Table of formation energy, density and mean nearest-neighbour distance for crystals of space group P4/nmm

We calculate the formation energy, density and mean nearest-neighbour distance of 9 crystals of space group P4/nmm with MACE-MPA-0, using MACE 0.3.16, and collect the results in the table below. Unlike the other columns, the mean atomic mass comes from the chemical formula, not from a calculation.

| crystal | mean atomic mass (u) | formation energy (eV/atom) | density (g/cm³) | mean nearest-neighbour distance (Å) |
|---|---|---|---|---|
| ZrGeSb | 95.20 | -0.6125 | 7.547 | 2.842 |
| Li2TiSiO5 | 18.87 | -2.8649 | 2.985 | 1.760 |
| TiTaN | 80.94 | -0.8525 | 10.553 | 2.131 |
| Ca2TeSe | 71.68 | -1.8348 | 4.001 | 3.009 |
| Lu2BiAs | 158.46 | -0.6946 | 8.841 | 2.762 |
| TaWSi4 | 79.52 | -0.3731 | 9.458 | 2.628 |
| LaMnSi | 73.98 | -0.5386 | 5.852 | 2.642 |
| CoNiSi4 | 38.33 | -0.4348 | 4.827 | 2.323 |
| CoRh | 80.92 | 0.0595 | 10.500 | 2.539 |

TiTaN has the highest density in the table, 10.553 g/cm³, and Li2TiSiO5 has the lowest, 2.985 g/cm³. You can see a tendency for the density to be higher where the mean atomic mass is higher.

The tendency breaks for ZrGeSb and TaWSi4. With 95.20 u against 79.52 u, the mean atomic mass of ZrGeSb is higher, yet its density (7.547 g/cm³) is lower than that of TaWSi4 (9.458 g/cm³). ZrGeSb has the heavier atoms but a lower density than TaWSi4. The reason is the volume per atom, which is 20.9 Å³ for ZrGeSb and 14.0 Å³ for TaWSi4. If you average the density over the 4 crystals that contain silicon, you get 5.780 g/cm³. For the remaining crystals you get 8.288 g/cm³.